# Crystals of space group I4mm that contain nitrogen and their density of states near the Fermi level, elastic constant C44 and density

I ran 12 crystals of space group I4mm that contain nitrogen through VASP at the PBEsol level. The table gives their density of states near the Fermi level, elastic constant C44 and density. The mean atomic mass is not a result of the runs. It comes from the formula.

\begin{tabular}{lrrrr}
\hline
crystal & mean atomic mass (u) & DOS within 0.2 eV of the Fermi level (states/eV per atom) & C44 (GPa) & density (g/cm³) \\
\hline
HfTi2N2O & 53.0 & 0.463 & 87 & 8.6 \\
ZrTiVN3 & 38.7 & 0.550 & 119 & 6.4 \\
ZrTiNbN3 & 45.7 & 0.425 & 120 & 7.1 \\
Zr2NbCN2 & 52.6 & 0.302 & 135 & 7.5 \\
Hf2NbCN2 & 81.7 & 0.290 & 139 & 12.0 \\
Hf2MoC2N & 81.8 & 0.349 & 139 & 12.1 \\
Ti2NbCN2 & 38.1 & 0.312 & 162 & 6.4 \\
ZrHf2CN2 & 81.4 & 0.240 & 162 & 11.5 \\
Hf2NbC2N & 81.3 & 0.286 & 166 & 11.7 \\
ZrHf2C2N & 81.0 & 0.204 & 181 & 11.1 \\
Ti2NbC2N & 37.8 & 0.349 & 182 & 6.2 \\
HfTi2C2N & 52.0 & 0.259 & 188 & 8.2 \\
\hline
\end{tabular}

The elastic constant C44 ranges from 87 GPa for HfTi2N2O to 188 GPa for HfTi2C2N. Crystals with a higher elastic constant C44 mostly have a lower density of states near the Fermi level. It's a tendency, not a rule. Hf2NbCN2 and Ti2NbC2N are a counterexample. With 182 GPa against 139 GPa, Ti2NbC2N has the higher elastic constant C44. But its density of states near the Fermi level is higher: 0.349 states/eV per atom, against 0.290 states/eV per atom for Hf2NbCN2. A similar elastic constant C44 doesn't mean a similar density of states near the Fermi level. ZrHf2C2N has 181 GPa and Ti2NbC2N has 182 GPa, yet their densities of states near the Fermi level are 0.204 states/eV per atom and 0.349 states/eV per atom. In Ti2NbCN2 162 GPa, Zr2NbCN2 135 GPa, Hf2NbCN2 139 GPa, one element is replaced by the next one down its group. The elastic constant C44 goes up at some steps and down at others. Group the crystals by whether they contain carbon. The 9 that do have a mean elastic constant C44 of 162 GPa. The others come to 109 GPa.